### Calculated c-axis thermal expansion coefficient at 300 K, density of states near the Fermi level and longitudinal speed of sound of crystals of space group P6/mmm

For 13 crystals of space group P6/mmm, the c-axis thermal expansion coefficient at 300 K, density of states near the Fermi level and longitudinal speed of sound are given in the following table. The values were obtained from calculations with PBEsol in VASP 6.6.1.

```
crystal  c-axis thermal expansion coefficient at 300 K (×10⁻⁶/K)  DOS within 0.2 eV of the Fermi level (states/eV per atom)  longitudinal speed of sound (km/s)
NaHg2                                                         80                                                       0.32                               2.260
CaHg2                                                         66                                                       0.49                               2.729
SrGa2                                                         19                                                       0.45                               4.292
YZn5                                                          18                                                       0.32                               4.921
TaAl2                                                         16                                                       0.64                               5.162
YGa2                                                          16                                                       0.42                               5.047
AlB2                                                          15                                                       0.12                              10.853
CaZn5                                                         15                                                       0.33                               4.730
MgB2                                                          14                                                       0.23                              10.931
TaB2                                                          12                                                       0.34                               6.980
VB2                                                            9                                                       0.39                              11.075
LuB2                                                           8                                                       0.29                               6.590
YB2                                                            7                                                       0.33                               8.656
```

When the crystals are compared in pairs, the one with the higher longitudinal speed of sound usually has the smaller c-axis thermal expansion coefficient at 300 K. Not all crystals follow the trend, as AlB2 and LuB2 show. The longitudinal speed of sound is higher for AlB2 (10.853 km/s versus 6.590 km/s), but the c-axis thermal expansion coefficient at 300 K of AlB2, 15 ×10⁻⁶/K, is larger than that of LuB2, 8 ×10⁻⁶/K. The largest c-axis thermal expansion coefficient at 300 K in the table is found for NaHg2 (80 ×10⁻⁶/K), and the smallest c-axis thermal expansion coefficient at 300 K for YB2 (7 ×10⁻⁶/K).